# Computed maximum shift of a host atom, gap between filled and empty levels and outward shift of the neighbours for point defects in crystals that contain lead

Using the unnamed code with r2SCAN, the maximum shift of a host atom, gap between filled and empty levels and outward shift of the neighbours were computed for 10 point defects in crystals that contain lead. The table below summarises the results.

| crystal | crystal structure | defect | max. shift of a host atom (Å) | gap between filled and empty levels (eV) | mean outward shift of neighbours (Å) |
|---|---|---|---|---|---|
| Sn4Pb2Se3S3 | Pm | Pb vacancy (next to 5 S and 1 Se), cell of 23 atoms | 0.52 | 0.3 | 0.2 |
| Si3Ge6SnPb2 | P31m | Pb-on-Si antisite (next to 3 Ge and 1 Pb), cell of 36 atoms | 0.25 | 0.0 | 0.2 |
| KNaLi6Pb2O8 | P1 | Pb vacancy (site 1 of 2), cell of 35 atoms | 0.29 | 0.8 | 0.2 |
| PbO2 | Pbcn | Pb vacancy, cell of 23 atoms | 0.27 | 0.1 | 0.0 |
| SnPb3Se4 | Pm-3m | Sn-on-Se antisite (next to 4 Pb and 2 Sn), cell of 32 atoms | 0.04 | 0.0 | 0.0 |
| Sn3PbSe4 | Pm-3m | Se-on-Pb antisite, cell of 32 atoms | 0.03 | 0.0 | 0.0 |
| PbSe | rock salt | Se vacancy, cell of 31 atoms | 0.07 | 0.0 | -0.1 |
| Sn3PbTe4 | Pm-3m | Te vacancy (next to 2 Pb and 4 Sn), cell of 31 atoms | 0.26 | 0.0 | -0.1 |
| Ti2SnPb3O9 | Cm | O vacancy (site 2 of 6), cell of 44 atoms | 0.47 | 2.4 | -0.2 |
| CuPbAsO4 | P-1 | O vacancy (site 1 of 4), cell of 27 atoms | 0.25 | 2.1 | -0.2 |

For the 4 crystals in the table that contain oxygen, the gap between filled and empty levels averaged 1.4 eV. The remaining crystals averaged 0.0 eV. On the whole, where the maximum shift of a host atom was larger, the gap between filled and empty levels was larger too. This tendency did not hold for the Pb vacancy in PbO2 and the O vacancy in CuPbAsO4. Although the Pb vacancy in PbO2 had the larger maximum shift of a host atom (0.27 Å against 0.25 Å), its gap between filled and empty levels of 0.1 eV was smaller than the 2.1 eV of the O vacancy in CuPbAsO4.